The following table gives calculated density of states near the Fermi level and work function for 12 films that contain nickel. The calculations used PBE as implemented in Quantum ESPRESSO 7.5.

```
crystal        crystal structure                    film  DOS within 0.2 eV of the Fermi level (states/eV per atom)  work function (eV)
NiRu(101)                 P4/mmm                   6.4 Å                                                       1.55                5.02
Fe2Co2Ni(001)               C2/m                   5.5 Å                                                       1.41                4.11
Fe2CoNi(100)              I4/mmm                   3.6 Å                                                       1.27                4.60
NiPt2Mo(100)                   –  9 Å, Ni at the surface                                                       1.16                4.84
FeNi3(111)                     –  8 Å, Ni at the surface                                                       0.84                5.01
Hf2NiRu(110)             Heusler                   4.5 Å                                                       0.78                3.83
NbAl2Ni(100)               I-4m2                   5.7 Å                                                       0.75                4.21
NiSb2(010)                  Pnnm                  12.8 Å                                                       0.55                4.49
Co2NiSi6(100)             I4/mmm                   7.6 Å                                                       0.54                4.98
Zn2AlNi3(101)             P4/mmm                   5.3 Å                                                       0.54                4.25
NiGe(001)                   Pnma                   8.8 Å                                                       0.51                4.50
AlNiAg(110)                 I4mm                   8.5 Å                                                       0.46                4.67
```

Of all entries, the highest density of states near the Fermi level belongs to NiRu(101) (1.55 states/eV per atom) and the lowest density of states near the Fermi level to AlNiAg(110) (0.46 states/eV per atom). Knowing the density of states near the Fermi level of one of these crystals gives little indication of its work function. Averaged over the 3 crystals that contain iron, the density of states near the Fermi level is 1.17 states/eV per atom, compared with 0.76 states/eV per atom for the remaining entries.